Results for crystals of space group Imm2 that contain antimony: transverse speed of sound, density, Poisson's ratio and shear modulus

Calculated transverse speed of sound, density, Poisson's ratio and shear modulus are given for 15 crystals of space group Imm2 that contain antimony. The calculations used PET-MAD-S 1.6 and were run in UPET.

```
crystal       transverse speed of sound (km/s)  density (g/cm³)  Poisson's ratio  shear modulus (GPa)
Al2Ga3Sb3N2                               2.60              5.4            0.292                   36
Al2In3Sb3As2                              2.25              5.1            0.286                   26
AlIn2SbP2                                 2.50              4.6            0.293                   29
Al3SbAsP                                  3.22              3.5            0.259                   37
In5Sb2As3                                 2.01              5.6            0.301                   23
Ba4Cu4SbAsP2                              2.36              5.8            0.253                   32
B5SbP4                                    5.97              3.9            0.162                  139
GaInBSb3                                  2.30              5.8            0.275                   31
Al2GaIn5Sb8                               2.04              5.3            0.289                   22
GaIn4Sb5                                  2.00              5.6            0.280                   22
Ga5Sb2As2P                                2.69              5.2            0.236                   38
Ga3SbAsP                                  2.80              5.1            0.235                   40
GaIn2Sb3                                  2.05              5.6            0.273                   23
Ga2InSb3                                  2.14              5.6            0.262                   26
Al5SbP4                                   3.82              2.9            0.255                   42
```

A mean density of 4.4 g/cm³ is found for the 7 crystals that contain phosphorus, and one of 5.5 g/cm³ for the rest. A higher density mostly goes with a lower transverse speed of sound in this set. A counterexample is Ba4Cu4SbAsP2 against Al2GaIn5Sb8: its density is higher (5.8 g/cm³ against 5.3 g/cm³), but its transverse speed of sound of 2.36 km/s is higher than the 2.04 km/s of Al2GaIn5Sb8.